Table of volume per atom, density, Fermi velocity and density of states near the Fermi level for crystals of space group R-3m

This entry holds the volume per atom, density, Fermi velocity and density of states near the Fermi level of 12 crystals of space group R-3m, as calculated with PBE in VASP.

```
crystal  volume per atom (Å³)  density (g/cm³)  mean Fermi velocity (×10⁵ m/s)  DOS within 0.2 eV of the Fermi level (states/eV per atom)
KDyS2                    26.3             4.19                             0.6                                                       1.20
PrCuO2                   17.4             5.66                             0.6                                                       1.17
GaInTe2                  28.5             6.40                             8.3                                                       0.46
TiNb                     18.0             6.50                             3.9                                                       1.63
TiNb2C                   15.2             6.72                             3.0                                                       1.02
ZrMoGe2                  18.7             7.40                             3.0                                                       0.71
CoCu                     11.4             8.89                             3.5                                                       0.94
Cu3Ru                    12.6             9.59                             4.3                                                       0.76
TiW                      16.6            11.57                             3.7                                                       1.51
HfWC2                    11.3            14.14                             6.1                                                       0.28
PtRh                     14.8            16.67                             4.1                                                       1.78
MnW3                     15.0            16.83                             4.4                                                       0.81
```

In most pairs of crystals, the one with the larger volume per atom has the lower density. The tendency does not hold for MnW3 and CoCu. Although MnW3 has the larger volume per atom, 15.0 Å³ compared with 11.4 Å³, its density of 16.83 g/cm³ is higher than the 8.89 g/cm³ of CoCu. Although the atoms of MnW3 take up more room than those of CoCu, MnW3 has the higher density. This comes entirely from the mean atomic mass, which is 151.61 u for MnW3 and 61.24 u for CoCu. Density is that mass divided by the volume per atom, so the heavier atoms more than make up for the extra volume. Of all entries, GaInTe2 shows the largest volume per atom (28.5 Å³) and HfWC2 the smallest (11.3 Å³).